Calculated values of the density, elastic constant C12 and density of states near the Fermi level are presented for 10 crystals that contain barium. The calculations were carried out with CP2K 2026.2 at the PBEsol level.

| crystal | density (g/cm³) | C12 (GPa) | DOS within 0.2 eV of the Fermi level (states/eV per atom) |
|---|---|---|---|
| Ba3ZnO (Pm-3m) | 5.0 | 23.26 | 0.972 |
| Ba3GaO (Pm-3m) | 5.2 | 22.43 | 0.927 |
| Ba3InO (Pm-3m) | 5.4 | 24.20 | 0.925 |
| BaIrO3 (cubic perovskite) | 9.6 | 144.90 | 0.842 |
| BaPd2GeP (P4mm) | 7.5 | 54.69 | 0.510 |
| Ba2CuTeSe6 (I4/m) | 5.5 | 68.24 | 0.267 |
| BaNbO3 (cubic perovskite) | 6.7 | 100.91 | 0.242 |
| BaTaO3 (cubic perovskite) | 9.1 | 103.10 | 0.224 |
| BaTaAsO2 (P4/mmm) | 7.9 | 139.61 | 0.218 |
| Ba2ZrNbO6 (Fm-3m) | 6.4 | 89.41 | 0.206 |

BaIrO3 shows the highest elastic constant C12 of the set (144.90 GPa). At the other end lies Ba3GaO, with 22.43 GPa. In broad terms, the elastic constant C12 tends to be higher where the density is higher. Comparing BaPd2GeP with Ba2ZrNbO6 illustrates a departure from the trend. With a density of 7.5 g/cm³ against 6.4 g/cm³, BaPd2GeP might be expected to follow the pattern, yet its elastic constant C12 of 54.69 GPa is lower than the 89.41 GPa found for Ba2ZrNbO6. The synthesisability of all these crystals cannot be assessed from such calculations, and certain of them are known only as hypothetical structures.